The following table gives change in volume per atom and maximum gap near the Fermi level for 17 point defects in crystals that contain cadmium, as calculated by VASP 6.6.1 at the PBEsol level.

| crystal | crystal structure | defect | change in volume (%) | max. gap near the Fermi level (eV) |
|---|---|---|---|---|
| Zn3CdTeS3 | P3m1 | Se-doped, cell of 32 atoms | −1.49 | 0.4 |
| Lu2CdS4 | spinel | Hf-doped, cell of 28 atoms | −1.17 | 1.0 |
| SrCd2As2 | P-3m1 | La-doped, +1.2% biaxial strain in the (0001) plane, cell of 30 atoms | −0.91 | 0.2 |
| CdZnS2 | P3m1 | Ag-doped, cell of 36 atoms | −0.82 | 1.2 |
| CdS | zinc blende | Ti-doped, cell of 32 atoms | −0.51 | 1.2 |
| Cd4SeS3 | P3m1 | 6.25% Al | −0.23 | 1.0 |
| CdTe | wurtzite | 12.5% Ga | −0.16 | 0.2 |
| Mg2Zn3CdO6 | Cm | 11.1% Ga | 0.51 | 1.0 |
| Zn5CdS6 | P3m1 | As-doped, cell of 36 atoms | 0.59 | 1.4 |
| Cd3Se2S | R3 | As-doped, cell of 24 atoms | 0.84 | 0.5 |
| Cd2HgS3 | P3m1 | In-doped, cell of 36 atoms | 0.86 | 0.3 |
| Mg2Cd2Te3S | Pmm2 | In-doped, cell of 32 atoms | 1.08 | 1.0 |
| CdP2 | I4_122 | S-doped, cell of 24 atoms | 1.17 | 0.5 |
| CdS2 | Pa-3 | Br-doped, cell of 24 atoms | 1.90 | 0.8 |
| ZnCdTe2 | P3m1 | 25% In | 1.95 | 0.5 |
| ZrCdN2 | R-3m | S-doped, cell of 28 atoms | 4.14 | 1.8 |
| Mg6CdO7 | R-3m | 14.3% Cl | 22.16 | 1.0 |

The largest change in volume per atom in the table is that of Mg6CdO7 with 14.3% Cl (22.16 %), the smallest that of Se-doped Zn3CdTeS3 (−1.49 %). In this table, maximum gap near the Fermi level does not follow change in volume per atom in any clear way. Mean change in volume per atom: 7.92 % for the 3 crystals that contain magnesium, 0.44 % for the rest.